All values in the following table come from PBE calculations in Quantum ESPRESSO and give the defect formation energy and maximum gap near the Fermi level of 13 point defects in crystals that contain calcium.

```json
[
  {"crystal": "Ca2ZrHfS6", "crystal structure": "R3", "defect": "Ca interstitial, cell of 31 atoms", "defect formation energy (eV)": -1.710, "max. gap near the Fermi level (eV)": 1.56},
  {"crystal": "CaGa2P2", "crystal structure": "P6_3/mmc", "defect": "H interstitial, cell of 31 atoms", "defect formation energy (eV)": 1.525, "max. gap near the Fermi level (eV)": 0.24},
  {"crystal": "CaClF", "crystal structure": "P6_3/mmc", "defect": "H interstitial, cell of 25 atoms", "defect formation energy (eV)": 2.590, "max. gap near the Fermi level (eV)": 1.84},
  {"crystal": "CaSO4", "crystal structure": "F-43m", "defect": "O vacancy, cell of 23 atoms", "defect formation energy (eV)": 3.030, "max. gap near the Fermi level (eV)": 4.21},
  {"crystal": "Ca2NF", "crystal structure": "R-3m", "defect": "N vacancy, cell of 27 atoms", "defect formation energy (eV)": 3.474, "max. gap near the Fermi level (eV)": 0.60},
  {"crystal": "CaCN2", "crystal structure": "R-3m", "defect": "C-on-N antisite, cell of 32 atoms", "defect formation energy (eV)": 3.781, "max. gap near the Fermi level (eV)": 3.02},
  {"crystal": "CaH2O2", "crystal structure": "–", "defect": "O vacancy, sheet, cell of 34 atoms", "defect formation energy (eV)": 4.004, "max. gap near the Fermi level (eV)": 3.11},
  {"crystal": "CaV2O6", "crystal structure": "C2/m", "defect": "O vacancy (site 3 of 3), cell of 26 atoms", "defect formation energy (eV)": 4.246, "max. gap near the Fermi level (eV)": 2.25},
  {"crystal": "Ca3PCl3", "crystal structure": "Pm-3m", "defect": "P vacancy, cell of 27 atoms", "defect formation energy (eV)": 4.299, "max. gap near the Fermi level (eV)": 1.05},
  {"crystal": "CaGa4O7", "crystal structure": "C2/c", "defect": "O vacancy (site 4 of 4), cell of 23 atoms", "defect formation energy (eV)": 4.329, "max. gap near the Fermi level (eV)": 2.40},
  {"crystal": "Ca3PbF8", "crystal structure": "Pm-3m", "defect": "Pb-on-Ca antisite, cell of 24 atoms", "defect formation energy (eV)": 4.775, "max. gap near the Fermi level (eV)": 4.65},
  {"crystal": "SrCaC2O6", "crystal structure": "Pmc2_1", "defect": "Ca vacancy, cell of 39 atoms", "defect formation energy (eV)": 8.826, "max. gap near the Fermi level (eV)": 5.23},
  {"crystal": "CaAlF5", "crystal structure": "C2/c", "defect": "Al vacancy, cell of 27 atoms", "defect formation energy (eV)": 16.656, "max. gap near the Fermi level (eV)": 5.92}
]
```

The Al vacancy in CaAlF5 shows the largest maximum gap near the Fermi level in this set, 5.92 eV, and the H interstitial in CaGa2P2 the smallest, 0.24 eV. On the whole, the maximum gap near the Fermi level follows the defect formation energy: where the defect formation energy is higher, the maximum gap near the Fermi level tends to be larger too. One exception to this is the P vacancy in Ca3PCl3, which has a higher defect formation energy than the O vacancy in CaSO4 (4.299 eV against 3.030 eV), yet its maximum gap near the Fermi level of 1.05 eV is smaller than the 4.21 eV of the O vacancy in CaSO4. The defects are neutral, and their energies refer to atoms exchanged with the pure elements.